We calculated the band gaps of 13 crystals of space group Cm that contain tellurium with r2SCAN+D3(BJ)-ATM as implemented in the unnamed plane-wave code, and the table that follows reports the values obtained. Before these calculations, the crystal structures had been relaxed with PBE+D3(BJ). The column giving the mean atomic mass is determined by the formula of each crystal rather than by the calculations.

| crystal | band gap (eV) | mean atomic mass (u) |
|---|---|---|
| ReMo3Te3Se2S3 | 0.00 | 92.6 |
| Ta2Re2Te3S5 | 0.00 | 106.5 |
| Ta2W2Te3S5 | 0.00 | 106.1 |
| Re2Mo2Te3Se2S3 | 0.00 | 100.1 |
| Re3MoTe3Se2S3 | 0.00 | 107.6 |
| Ta2Nb2Te3S5 | 0.00 | 90.9 |
| Bi3Sb3Te5Se4 | 0.17 | 129.7 |
| BiSbTe3 | 0.26 | 142.7 |
| Bi3SbTe6 | 0.37 | 151.4 |
| Sb4Te3S3 | 0.59 | 96.6 |
| Mo4TeSe4S3 | 0.69 | 77.0 |
| Mo4Te3Se2S3 | 0.72 | 85.1 |
| WTeS | 1.00 | 114.5 |

The 4 crystals that contain rhenium have a mean band gap of 0.00 eV, while the remaining crystals average 0.42 eV. The values of mean atomic mass give no useful indication of the band gap within this set of crystals.